Using HSE06 in the unnamed code, we obtained the distance to the site's neighbours, change in volume per atom and maximum gap near the Fermi level of 11 magnesium-doped crystals. The table shows them.

| crystal | crystal structure | defect | mean distance to neighbours (Å) | change in volume (%) | max. gap near the Fermi level (eV) |
|---|---|---|---|---|---|
| SiO2 | P3_221 | Mg-doped, cell of 27 atoms | 1.911 | 7.39 | 4.3 |
| Si3N4 | P31c | Mg-doped, cell of 28 atoms | 1.968 | 3.39 | 4.4 |
| LaBi2IO4 | P4/mmm | Mg-doped, cell of 32 atoms | 2.073 | 2.35 | 2.3 |
| ZnTe | wurtzite | Mg-doped, cell of 36 atoms | 2.764 | 0.88 | 2.2 |
| Al4Ga2As3P3 | P3m1 | Mg-doped, cell of 48 atoms | 2.491 | 0.68 | 1.9 |
| Ba2CuO2F | R-3m | Mg-doped, cell of 42 atoms | 1.874 | 0.58 | 2.5 |
| ZrO2 | P2_1/c | Mg-doped, cell of 24 atoms | 2.172 | -0.35 | 3.2 |
| CdSe | zinc blende | Mg-doped, cell of 32 atoms | 2.588 | -0.60 | 1.6 |
| Cu2ZnSnSe4 | I-42m | Mg-doped, cell of 40 atoms | 2.559 | -0.65 | 0.8 |
| InCuSe2 | I-42d | Mg-doped, cell of 32 atoms | 2.570 | -0.84 | 1.0 |
| Na2Ge3P3 | C2/m | Mg-doped, cell of 32 atoms | 3.316 | -0.98 | 1.3 |

For maximum gap near the Fermi level, Mg-doped Si3N4 stands at the top with 4.4 eV. Mg-doped Cu2ZnSnSe4 stands at the bottom with 0.8 eV. The change in volume per atom largely follows the maximum gap near the Fermi level. Crystals with a larger maximum gap near the Fermi level mostly show a larger change in volume per atom. Compare Mg-doped ZrO2 with Mg-doped ZnTe. The maximum gap near the Fermi level of Mg-doped ZrO2 is larger, at 3.2 eV against 2.2 eV. But its change in volume per atom is smaller, at -0.35 % against 0.88 %. Another exception involves Mg-doped Na2Ge3P3 and Mg-doped Cu2ZnSnSe4. Mg-doped Na2Ge3P3 has the larger maximum gap near the Fermi level, with 1.3 eV compared with 0.8 eV for Mg-doped Cu2ZnSnSe4. Even so, its change in volume per atom of -0.98 % is smaller than the -0.65 % of Mg-doped Cu2ZnSnSe4. On average, the maximum gap near the Fermi level is 1.1 eV for the 3 crystals that contain selenium. For the rest, it is 2.8 eV.